We calculated the ionisation energy, minimum direct gap and surface energy of 13 films that contain gallium with PBEsol, using VASP. The table collects the results.

\begin{tabular}{lrrrrr}
\hline
crystal & crystal structure & film & ionisation energy (eV) & minimum direct gap (eV) & surface energy (J/m²) \\
\hline
Sc2GaN3(001) & I4/mmm & 13.2 Å & 3.5 & 0.189 & 1.1 \\
GaIn2SbAs2(010) & Imm2 & 19.3 Å & 4.6 & 0.326 & 0.6 \\
AlGaSbP(11-20) & P3m1 & 16.4 Å & 4.6 & 0.373 & 0.4 \\
GaAgAsBr(010) & Cc & 12.5 Å & 4.9 & 0.661 & 0.2 \\
GaInP2(11-20) & P3m1 & 10.0 Å & 5.3 & 1.523 & 0.6 \\
AlGaSe3(010) & Cm & 5.7 Å & 5.4 & 0.904 & 0.2 \\
GaAlP2(11-20) & P3m1 & 7.7 Å & 5.7 & 1.792 & 0.8 \\
GaN(110) & zinc blende & 20.7 Å & 5.8 & 1.548 & 2.0 \\
Al4GaP5(11-20) & R3m & 3.9 Å & 5.9 & 2.227 & 0.8 \\
LiGaS2(100) & Pmn2\_1 & 9.5 Å & 6.1 & 2.526 & 0.4 \\
AlGaO3(0001) & R-3 & 13.3 Å & 6.7 & 3.748 & 1.1 \\
ScGaO3(11-20) & R3c & 7.7 Å & 6.7 & 2.858 & 1.4 \\
NbGaO4(001) & P2/c & 9.9 Å & 7.0 & 2.567 & 1.3 \\
\hline
\end{tabular}

The ionisation energy ranges from 3.5 eV for Sc2GaN3(001) up to 7.0 eV for NbGaO4(001). Crystals with a higher ionisation energy mostly have a larger minimum direct gap too. AlGaO3(0001) and NbGaO4(001) are one counterexample. The ionisation energy of NbGaO4(001) (7.0 eV) is higher than that of AlGaO3(0001) (6.7 eV), but the minimum direct gap of NbGaO4(001) (2.567 eV) is smaller than that of AlGaO3(0001) (3.748 eV). If we group by whether the crystals contain oxygen, the 3 that do average 6.8 eV in ionisation energy, and the others 5.2 eV.